Films that contain scandium and their calculated mean nearest-neighbour distance, ionisation energy, surface energy and minimum direct gap

The following table gives the calculated mean nearest-neighbour distance, ionisation energy, surface energy and minimum direct gap for each of 8 films that contain scandium. All values were obtained with PBEsol in the unnamed plane-wave code.

```
crystal,crystal structure,film,mean nearest-neighbour distance (Å),ionisation energy (eV),surface energy (J/m²),minimum direct gap (eV)
ScGe2SbTe5(010),Cm,11.9 Å,2.778,4.749,0.20,0.8
Sc2Ge2Te4Se(010),Cm,11.5 Å,2.712,4.893,0.23,1.1
Sc2TeS2(010),Immm,10.1 Å,2.548,5.479,0.41,1.3
NaScZn4N4(100),P2/m,17.3 Å,2.052,3.801,0.77,0.9
Sr2ScBiO6(11-20),R-3,5.8 Å,2.085,5.554,1.03,1.4
YSc2InN4(100),I-4m2,6.9 Å,2.215,3.763,1.08,0.9
La2ScInO6(010),P2_1/c,11.7 Å,2.132,5.709,1.10,3.0
CuScO2(11-20),P6_3/mmc,4.8 Å,1.865,4.158,1.20,2.0
```

A higher surface energy is generally accompanied by a larger minimum direct gap in this table. Consider, as a counterexample, YSc2InN4(100) and Sc2TeS2(010). The surface energy is 1.08 J/m² for YSc2InN4(100) and 0.41 J/m² for Sc2TeS2(010), whereas the minimum direct gap is 0.9 eV and 1.3 eV, so the minimum direct gap of YSc2InN4(100) is smaller despite its higher surface energy.